Table of films that contain tungsten with mean nearest-neighbour distance and surface energy

Below are mean nearest-neighbour distance and surface energy for 16 films that contain tungsten. All numbers come from our own PET-OMAD-S calculations in UPET 0.3.1.

```
crystal         crystal structure    film  mean nearest-neighbour distance (Å)  surface energy (J/m²)
Nb2WMo(010)                  Cmm2   9.2 Å                                2.708                  2.683
TaW2Mo(010)                  Cmm2  11.3 Å                                2.699                  3.148
AlW2(001)                    Fmmm   6.5 Å                                2.681                  3.947
W5Mo(010)                    Cmmm   6.8 Å                                2.674                  3.458
Ta3WMo2(010)                 Amm2   6.4 Å                                2.618                  3.456
TaWMo(010)                   Fmm2   4.5 Å                                2.592                  2.894
VW2(001)                     Fmmm   6.5 Å                                2.580                  3.327
W5Mo2(100)                   Fmmm   7.9 Å                                2.574                  4.103
CuW(110)                   P4/mmm  14.9 Å                                2.569                  2.717
Ta2WSi6(001)                 C222  19.7 Å                                2.546                  2.151
WMoN2(100)                   Pmm2  12.8 Å                                2.124                  1.953
Nb2WCN2(11-20)               P3m1   5.9 Å                                2.079                  3.039
WB(110)                  I4_1/amd   6.6 Å                                2.015                  2.564
TaWO4(010)                   Cmmm  10.6 Å                                1.966                  1.623
WN(10-10)                wurtzite   5.0 Å                                1.927                  1.263
WSiC2(11-20)                  R3m   4.7 Å                                1.868                  2.235
```

The surface energy and the mean nearest-neighbour distance tend to rise together here: a higher surface energy usually comes with a larger mean nearest-neighbour distance. Not every pair follows the pattern. For W5Mo2(100) and Nb2WMo(010), the surface energies are 4.103 J/m² and 2.683 J/m², so W5Mo2(100) has the higher surface energy, yet the mean nearest-neighbour distances are 2.574 Å and 2.708 Å, and the mean nearest-neighbour distance of W5Mo2(100) is the smaller one.